## A survey of films with (111) faces: computed surface energy and mean nearest-neighbour distance

Gathered in the table are 9 films with (111) faces, together with their surface energy and mean nearest-neighbour distance as calculated with VASP 6.6.1 using r2SCAN.

| crystal | crystal structure | film | surface energy (J/m²) | mean nearest-neighbour distance (Å) |
|---|---|---|---|---|
| Ag2O(111) | Pn-3m | 11.1 Å | 0.7 | 2.060 |
| Ni(111) | fcc | 10.2 Å | 2.1 | 2.446 |
| Rb2PdCl6(111) | Fm-3m | 11.4 Å | 0.1 | 2.580 |
| Cu3Pt(111) | Cu3Au type | 10.6 Å | 1.6 | 2.583 |
| Pd(111) | fcc | 4.5 Å | 1.5 | 2.768 |
| Al(111) | fcc | 14.0 Å | 0.9 | 2.821 |
| ThTl3(111) | Cu3Au type | 11.0 Å | 0.7 | 3.286 |
| Th3Y(111) | Cu3Au type | 5.7 Å | 1.0 | 3.407 |
| Th3Na(111) | Cu3Au type | 11.4 Å | 0.8 | 3.416 |

At one end of the range of mean nearest-neighbour distances stands Th3Na(111) with 3.416 Å, at the other Ag2O(111) with 2.060 Å. No consistent connection between the mean nearest-neighbour distance and the surface energy emerges from these data.